## Crystals of space group R-3m that contain molybdenum: shear modulus, longitudinal speed of sound, density and maximum zone-centre phonon frequency without LO shift

The shear modulus, longitudinal speed of sound, density and maximum zone-centre phonon frequency without LO shift in this table came from EAM calculations run in LAMMPS 22 Jul 2025, one for each of the 8 crystals of space group R-3m that contain molybdenum.

```
crystal,shear modulus (GPa),longitudinal speed of sound (km/s),density (g/cm³),"max. phonon at Γ, no LO shift (cm⁻¹)"
TiMo3,101,6.324,8.7,311.36
Ti3Mo2,68,5.953,6.6,299.18
W2Mo5,133,6.095,12.7,255.07
Ta2Mo3,98,5.260,13.1,237.06
TaW6Mo,140,5.157,17.8,228.90
Ta3Mo2,87,4.804,14.3,218.71
Ta2W4Mo,121,4.933,17.3,217.83
AgMo,39,4.327,9.7,190.67
```

For longitudinal speed of sound, the range ran from 4.327 km/s for AgMo up to 6.324 km/s for TiMo3. We saw maximum zone-centre phonon frequency without LO shift follow longitudinal speed of sound in the main, so that a higher longitudinal speed of sound usually went with a higher maximum zone-centre phonon frequency without LO shift. An exception we marked was W2Mo5. Its longitudinal speed of sound of 6.095 km/s was higher than the 5.953 km/s of Ti3Mo2, but its maximum zone-centre phonon frequency without LO shift of 255.07 cm⁻¹ came out lower than the 299.18 cm⁻¹ of Ti3Mo2. The 4 crystals that contain tantalum had a mean longitudinal speed of sound of 5.038 km/s, compared with 5.675 km/s for the others.